For 6 crystals of three elements, the densities of states near the Fermi level given here were obtained from calculations with TM, performed in VASP 6.6.1. The atomic positions and cell shapes were taken from earlier relaxations carried out with PBEsol. The column for mean atomic mass is derived from the composition of each crystal rather than from the calculations.

| crystal | structure | DOS within 0.2 eV of the Fermi level (states/eV per atom) | mean atomic mass (u) |
|---|---|---|---|
| W2Mo3N5 | P-6m2 | 0.57 | 72.6 |
| TiCoGe | P-62m | 0.70 | 59.8 |
| Ru2Mo3N5 | P-6m2 | 0.64 | 56.0 |
| Nb2Mo3N5 | P-6m2 | 0.39 | 54.4 |
| Zr2Mo3N5 | P-6m2 | 0.44 | 54.0 |
| MnAlGe | P4/nmm | 0.39 | 51.5 |

The density of states near the Fermi level and the mean atomic mass vary largely in the same direction: a higher density of states near the Fermi level usually coincides with a higher mean atomic mass. A counterexample is provided by TiCoGe and W2Mo3N5. With a density of states near the Fermi level of 0.70 states/eV per atom, TiCoGe exceeds the 0.57 states/eV per atom of W2Mo3N5 in this respect, yet its mean atomic mass is lower: 59.8 u, as opposed to 72.6 u for W2Mo3N5.